This table collects calculated values of band gap, ionisation energy and electron affinity for 17 films that contain silicon. The calculations used r2SCAN as implemented in VASP. The crystal structures had been relaxed beforehand with a different method, PBEsol.

```
crystal          crystal structure                             film  band gap (eV)  ionisation energy (eV)  electron affinity (eV)
SiSn(11-20)                   P3m1                  8.5 Å, H-capped            1.4                     4.8                   3.315
TaSi3C4(11-20)                P3m1                            6.3 Å            0.6                     4.7                   4.077
Si3N4(0001)                 P6_3/m                            7.3 Å            2.4                     6.0                   3.644
MgSiAs2(110)                 I-42d                            4.2 Å            1.4                     5.6                   4.230
Si3GeC2(100)                  Imm2                            6.4 Å            0.5                     5.3                   4.812
Si3H(111)                        –  9 Å, H-capped, H at the surface            1.3                     5.0                   3.631
SiGe7(001)                    C2/m                  8.0 Å, H-capped            1.4                     4.6                   3.219
SiGeN2O(001)                  P2_1                            9.6 Å            3.2                     6.7                   3.561
SiC3(11-20)                    R3m                            5.6 Å            0.5                     5.2                   4.667
SiGeO4(100)                 Pmn2_1                            8.3 Å            1.7                     7.2                   5.497
Si3Ge2Sn(11-20)               P3m1                  8.1 Å, H-capped            1.4                     4.7                   3.300
Si3F(111)                        –  9 Å, H-capped, F at the surface            1.1                     6.9                   5.793
Si3Sn(11-20)                   R3m                  8.1 Å, H-capped            1.4                     4.8                   3.434
TiSiC2(11-20)                 P3m1                            9.7 Å            1.2                     4.4                   3.212
SiGe(110)              zinc blende                  3.9 Å, H-capped            2.4                     5.2                   2.735
MgSiN2(100)                 Pna2_1                           13.2 Å            2.7                     5.0                   2.280
Mg2Si(111)            antifluorite                           18.3 Å            0.6                     3.3                   2.682
```

The electron affinity broadly follows the ionisation energy. Compare SiGe(110) with TaSi3C4(11-20). The ionisation energy is 5.2 eV for SiGe(110) and 4.7 eV for TaSi3C4(11-20). The electron affinity, however, is 2.735 eV for SiGe(110) and 4.077 eV for TaSi3C4(11-20), so it is smaller for SiGe(110). A further exception appears when SiGeN2O(001) is compared with SiC3(11-20). Here SiGeN2O(001) shows the higher ionisation energy (6.7 eV against 5.2 eV). Yet its electron affinity of 3.561 eV is smaller than the 4.667 eV found for SiC3(11-20). At 7.2 eV, the ionisation energy of SiGeO4(100) is the highest in the table. At the other end stands Mg2Si(111), with 3.3 eV.